# Crystals that contain silicon compared by degree of spin polarisation near the Fermi level, density, mean nearest-neighbour distance and net spin moment per atom

Using Quantum ESPRESSO and the PBEsol method, we computed the degree of spin polarisation near the Fermi level, density, mean nearest-neighbour distance and net spin moment per atom for 6 crystals that contain silicon, and the table gathers them in one place.

| crystal | structure | degree of spin polarisation (%) | density (g/cm³) | mean nearest-neighbour distance (Å) | net moment per atom (μB) |
|---|---|---|---|---|---|
| VSi3C4 | P3m1 | 22.8 | 3.597 | 1.890 | 0.1 |
| VMnSi2 | P2_1 | 2.3 | 5.602 | 2.311 | 0.2 |
| Mn4Co2SiGe | P-4m2 | 97.6 | 8.288 | 2.413 | 0.8 |
| CrRu2Si | Heusler | 96.9 | 9.340 | 2.535 | 0.5 |
| Mn2Ni4AuSi | R-3m | 27.2 | 9.973 | 2.380 | 1.0 |
| Co2PdPt3Si3 | Amm2 | 72.9 | 12.317 | 2.376 | 0.2 |

The mean nearest-neighbour distance ranges from 1.890 Å for VSi3C4 up to 2.535 Å for CrRu2Si. Crystals with a higher degree of spin polarisation near the Fermi level tend to have a larger mean nearest-neighbour distance as well. One exception is VSi3C4. Its degree of spin polarisation near the Fermi level of 22.8 % is higher than the 2.3 % of VMnSi2, but its mean nearest-neighbour distance, at 1.890 Å, is smaller than that of VMnSi2, at 2.311 Å.